## On the formation energy, effective electron mass and band gap of crystals that contain mercury

The table lists the formation energy, effective electron mass and band gap of 6 crystals that contain mercury, calculated with LDA in CP2K.

| crystal | structure | formation energy (eV/atom) | electron mass (mₑ) | band gap (eV) |
|---|---|---|---|---|
| HgPbS2 | P-4m2 | -0.2511 | 0.241 | 0.3 |
| Cd5HgTe6 | Cm | -0.3321 | 0.035 | 0.4 |
| Cd5HgS6 | P3m1 | -0.6004 | 0.070 | 0.5 |
| Hg3Pb2S5 | I-4m2 | -0.2696 | 0.293 | 0.5 |
| Zn2CdHgS4 | Pm | -0.6721 | 0.091 | 0.7 |
| Zn5HgS6 | P3m1 | -0.8103 | 0.144 | 0.9 |

- Crystals with a larger band gap mostly had a lower formation energy.
- A counterexample was Hg3Pb2S5 compared with Cd5HgTe6. Its band gap of 0.5 eV exceeded the 0.4 eV of Cd5HgTe6, but its formation energy of -0.2696 eV/atom was higher than the -0.3321 eV/atom of Cd5HgTe6.
- At the top of the range in band gap stood Zn5HgS6 with 0.9 eV, and at the bottom HgPbS2 with 0.3 eV.